This table lists the net spin moments per atom of 13 crystals that contain antimony, as calculated with PBE in VASP. Mean atomic masses in the table follow from the formulas and are not results of the calculations.

\begin{tabular}{lrr}
\hline
crystal & mean atomic mass (u) & net moment per atom (μB) \\
\hline
Hf10MnSb5 (I422) & 153.04 & 0.10 \\
Hf5FeSb2 (I4/mcm) & 148.98 & 0.00 \\
Ni2WSb (Heusler) & 105.75 & 0.25 \\
Sr3FeSn2Sb (Cmce) & 96.84 & 0.00 \\
Sc3Ni6Bi2Sb3 (Pmmn) & 90.73 & 0.00 \\
Mn5CuSb2 (I4/mcm) & 72.72 & 1.90 \\
Ti2Cr2FeSb2 (I4/m) & 71.30 & 0.49 \\
V4SiSb2 (I4/mcm) & 67.91 & 0.00 \\
Mn3Cu3SbP2 (P-6) & 59.91 & 0.94 \\
Ba2VSbO6 (Pm) & 54.34 & 0.07 \\
Na3VSb2Cl2 (Fmm2) & 54.29 & 0.25 \\
Co22B6Sb (Fm-3m) & 51.14 & 0.89 \\
CoSbO3 (R3) & 45.74 & 0.00 \\
\hline
\end{tabular}

Across the table, knowing the mean atomic mass of a crystal says little about its net spin moment per atom. Net spin moment per atom averages 0.98 μB among the 3 crystals that contain manganese and 0.20 μB among the others. For Mn5CuSb2, mean atomic mass is 72.72 u and net spin moment per atom is 1.90 μB. For Ti2Cr2FeSb2, mean atomic mass is nearly the same at 71.30 u, while net spin moment per atom is clearly different at 0.49 μB.